### A table of minimum direct gaps for crystals that contain aluminium

Using GPAW with PBE0@PBE, the minimum direct gaps were calculated for 9 crystals that contain aluminium. The table below shows what came out. Before these calculations, the crystal structures had been relaxed with PBE. We should keep in mind that the mean atomic mass is not a calculated result. It is simply read off from the formula.

| crystal | structure | minimum direct gap (eV) | mean atomic mass (u) |
|---|---|---|---|
| YAlGa4N6 | P3m1 | 3.541 | 39.9 |
| MgAl2S4 | spinel | 4.204 | 29.5 |
| LaAl2BiO6 | P-3m1 | 4.466 | 49.8 |
| SrAl2SnO6 | R3 | 4.485 | 35.6 |
| LaAl2BiO6 | R32 | 4.633 | 49.8 |
| SrHfAl2O6 | P4/mmm | 5.311 | 41.6 |
| AlGaO3 | R-3 | 6.331 | 28.9 |
| MgZrAl2O6 | R32 | 6.335 | 26.5 |
| LuAlO3 | Cm | 6.422 | 50.0 |

The minimum direct gap spans a range from 3.541 eV for YAlGa4N6 up to 6.422 eV for LuAlO3. These are the smallest and largest values in the table. If we compare the mean atomic mass with the minimum direct gap, no clear pattern appears. Knowing one of them here does not tell us much about the other. It is instructive to compare LaAl2BiO6 (P-3m1) with LuAlO3. Their mean atomic mass is almost the same (49.8 u and 50.0 u), yet the minimum direct gap is 4.466 eV for LaAl2BiO6 (P-3m1) and 6.422 eV for LuAlO3.

Calculations like these cannot show whether all of the crystals can be made, and some of them have so far existed only on paper.